This table covers 13 crystals that contain cobalt. For each it gives maximum atomic spin moment and density of states near the Fermi level, as calculated with r2SCAN+SOC using VASP. The crystal structures used here were relaxed beforehand with PBEsol.

```
crystal   structure  max. spin moment of an atom (μB)  DOS within 0.2 eV of the Fermi level (states/eV per atom)
Fe3Co2       I4/mmm                             2.965                                                       0.42
MnCo      CsCl type                             3.032                                                       0.73
CoPd5          C2/m                             2.313                                                       1.01
FeCo2Ni        P2/m                             2.852                                                       0.71
GaCo4Ni3     P4/mmm                             1.843                                                       0.82
CoCu5          C2/m                             1.839                                                       0.36
CoNi         P4/mmm                             1.927                                                       0.73
CoNi      CsCl type                             1.925                                                       1.17
TiCo      CsCl type                             1.268                                                       0.63
CoNi           R-3m                             1.864                                                       1.00
CoNi5          C2/m                             1.927                                                       0.98
GaFe3Co4     P4/mmm                             3.008                                                       0.19
Fe2CoGe       F-43m                             2.790                                                       0.59
```

At 1.17 states/eV per atom, the density of states near the Fermi level of CoNi (CsCl type) is the highest here. The density of states near the Fermi level of GaFe3Co4, 0.19 states/eV per atom, is the lowest. The density of states near the Fermi level does not follow the maximum atomic spin moment in any clear way.